The table lists the mean nearest-neighbour distance and surface energy of 13 films that contain tungsten, calculated with EAM in LAMMPS.

```
crystal	crystal structure	film	mean nearest-neighbour distance (Å)	surface energy (J/m²)
TaW(100)	Cmmm	12.8 Å	2.763	2.65
TaW2(001)	Fmmm	20.2 Å	2.755	2.52
TiW5(010)	Cmmm	6.7 Å	2.743	2.68
Ta2W(100)	Fmmm	4.8 Å	2.739	2.53
AgW3(010)	Immm	6.6 Å	2.736	1.84
TiW2(010)	Cmmm	13.5 Å	2.736	1.84
TiW(100)	P2_1/m	8.2 Å	2.721	2.29
WMo(010)	Cmmm	11.1 Å	2.716	2.38
WMo2(001)	Cmcm	8.9 Å	2.712	2.32
TiTa2W3(100)	P2/m	11.2 Å	2.708	2.81
W2Mo5(100)	C2/m	14.0 Å	2.687	3.17
TiW6(110)	C2/m	4.3 Å	2.674	2.68
Cu5W(10-10)	P6_322	11.7 Å	2.487	2.05
```

We see no clear link between the surface energy and the mean nearest-neighbour distance among these crystals.